# Calculated gap between filled and empty levels and outward shift of the neighbours for point defects in crystals that contain sulfur

The table lists the gap between filled and empty levels and outward shift of the neighbours of 17 point defects in crystals that contain sulfur, all calculated with PBE in CP2K 2026.2.

| crystal | crystal structure | defect | gap between filled and empty levels (eV) | mean outward shift of neighbours (Å) |
|---|---|---|---|---|
| HfSeS | – | Se vacancy, sheet, cell of 35 atoms | 0.000 | 0.361 |
| ZrSO | P4/nmm | Zr vacancy, cell of 23 atoms | 0.000 | 0.168 |
| SnSeS | Imma | S vacancy, cell of 23 atoms | 0.000 | 0.121 |
| Hf2Sn2SeS7 | Cm | Hf vacancy, cell of 23 atoms | 0.066 | 0.103 |
| PbS | rock salt | Pb vacancy, cell of 31 atoms | 0.000 | 0.081 |
| ZnCo2S4 | spinel | Co vacancy, cell of 27 atoms | 0.000 | 0.069 |
| Pb4TeSeS2 | P2/m | Pb vacancy (next to 3 S, 1 Se and 2 Te), cell of 31 atoms | 0.000 | 0.041 |
| LiYS2 | R-3m | S vacancy, cell of 27 atoms | 0.032 | 0.039 |
| PtS | P4_2/mmc | S-on-Pt antisite, −0.75% biaxial strain in the (001) plane, cell of 32 atoms | 0.284 | 0.028 |
| SnPbSeS | Pmm2 | Pb vacancy, cell of 31 atoms | 0.000 | 0.004 |
| TiSeS | – | S-on-Se antisite, sheet, cell of 36 atoms | 0.000 | -0.029 |
| Pb2SeS | P4/nmm | S-on-Se antisite, cell of 32 atoms | 0.413 | -0.045 |
| Zn3SeS2 | Cm | S vacancy (site 1 of 2), +1.2% biaxial strain in the (11-20) plane, cell of 23 atoms | 1.232 | -0.155 |
| Hg3Te2S | P3m1 | Hg vacancy (next to 4 Te), cell of 23 atoms | 0.000 | -0.282 |
| Zr2HfS6 | – | Zr vacancy, sheet, cell of 26 atoms | 1.412 | -0.302 |
| KInP2S7 | C2 | S vacancy (site 2 of 4), cell of 32 atoms | 1.714 | -0.303 |
| ZnHg2SeS2 | P3m1 | Se vacancy, cell of 23 atoms | 0.479 | -0.334 |

The outward shift of the neighbours and the gap between filled and empty levels mostly move in opposite directions in this table. The tendency fails for the Hf vacancy in Hf2Sn2SeS7 against the Pb vacancy in SnPbSeS: the outward shift of the neighbours of the Hf vacancy in Hf2Sn2SeS7 is larger (0.103 Å versus 0.004 Å), and still its gap between filled and empty levels is larger (0.066 eV versus 0.000 eV). The outward shift of the neighbours ranges from -0.334 Å for the Se vacancy in ZnHg2SeS2 to 0.361 Å for the Se vacancy in HfSeS.